We calculated the defect formation energy and maximum shift of a host atom of 21 tantalum vacancies. The method was PET-OMAD-S, and the program was UPET 0.3.1.

| crystal | crystal structure | defect | defect formation energy (eV) | max. shift of a host atom (Å) |
|---|---|---|---|---|
| TaWMo | I4mm | Ta vacancy, cell of 26 atoms | 4.366 | 0.024 |
| Ta2Si | antifluorite | Ta vacancy, cell of 23 atoms | 1.464 | 0.054 |
| TaMoN2 | P-6 | Ta vacancy (3-fold site), cell of 35 atoms | 3.187 | 0.058 |
| Hf2Ta3C5 | R-3m | Ta vacancy (site 2 of 2), cell of 29 atoms | 4.994 | 0.061 |
| TaWSi4 | C2/m | Ta vacancy, cell of 35 atoms | 3.981 | 0.066 |
| Ta3WMo2 | Amm2 | Ta vacancy (next to 4 Mo, 8 Ta and 2 W), cell of 23 atoms | 3.295 | 0.082 |
| Ta3V3B4 | P2/m | Ta vacancy (12-fold site), cell of 29 atoms | 3.044 | 0.088 |
| Ta2NbC3 | P-3m1 | Ta vacancy, cell of 23 atoms | 4.585 | 0.089 |
| Ta | bcc | Ta vacancy, cell of 31 atoms | 2.958 | 0.100 |
| TiTaC | Imma | Ta vacancy, cell of 23 atoms | 4.526 | 0.105 |
| TaSe2 | – | Ta vacancy, sheet, cell of 35 atoms | 0.788 | 0.107 |
| TaVC2 | R-3m | Ta vacancy, cell of 27 atoms | 4.324 | 0.122 |
| HfTaCN | R3m | Ta vacancy, cell of 27 atoms | 3.132 | 0.124 |
| Ta6CN2 | P312 | Ta vacancy, cell of 26 atoms | 3.327 | 0.130 |
| Ta2Mo2AsP3 | Cm | Ta vacancy (site 1 of 2), cell of 23 atoms | 2.314 | 0.131 |
| TaNb4N5 | P-6m2 | Ta vacancy, cell of 39 atoms | 3.015 | 0.138 |
| TiTaNbN3 | P-6 | Ta vacancy, cell of 35 atoms | 5.380 | 0.141 |
| Ti2TaNbSi4 | Pmmm | Ta vacancy, cell of 31 atoms | 1.692 | 0.151 |
| TiTa2Si4Ge2 | C2 | Ta vacancy, cell of 26 atoms | 3.402 | 0.180 |
| Ta5NbN6 | Cm | Ta vacancy (site 1 of 4), cell of 23 atoms | 4.370 | 0.255 |
| HfTaNbN3 | P2_1/m | Ta vacancy, cell of 23 atoms | 0.330 | 0.258 |

Of all crystals here, the Ta vacancy in HfTaNbN3 has the largest maximum shift of a host atom. Its value is 0.258 Å. The smallest maximum shift of a host atom belongs to the Ta vacancy in TaWMo, with 0.024 Å. The maximum shift of a host atom does not follow the defect formation energy in any clear way here. Split the table in two. The 6 crystals that contain niobium have a mean maximum shift of a host atom of 0.172 Å. The remaining ones average 0.095 Å. We treat the defects as neutral. Atoms are exchanged with the pure elements in the energies given.